The table lists shear modulus, lattice parameter b, transverse speed of sound and density for 8 crystals of space group Pm that contain germanium. All values were calculated with PET-OMat-S in UPET.

| crystal | shear modulus (GPa) | b (Å) | transverse speed of sound (km/s) | density (g/cm³) |
|---|---|---|---|---|
| Si5GeP2N6 | 70 | 2.951 | 4.699 | 3.154 |
| Ru4Si3Ge | 97 | 2.997 | 3.410 | 8.338 |
| CoRuSiGe | 84 | 3.031 | 3.234 | 8.004 |
| Co2PdRuGe4 | 62 | 3.231 | 2.662 | 8.748 |
| Co3PdGe4 | 58 | 3.380 | 2.615 | 8.448 |
| NiPtIr2Ge4 | 67 | 3.697 | 2.340 | 12.300 |
| Pt3IrSi2Ge2 | 66 | 3.671 | 2.260 | 12.859 |
| Ni3Pd3SiGe2 | 46 | 3.494 | 2.240 | 9.099 |

The lattice parameter b and the density tend to increase together in this table. An exception: CoRuSiGe has a larger lattice parameter b than Ru4Si3Ge (3.031 Å against 2.997 Å), yet its density of 8.004 g/cm³ is lower than the 8.338 g/cm³ of Ru4Si3Ge.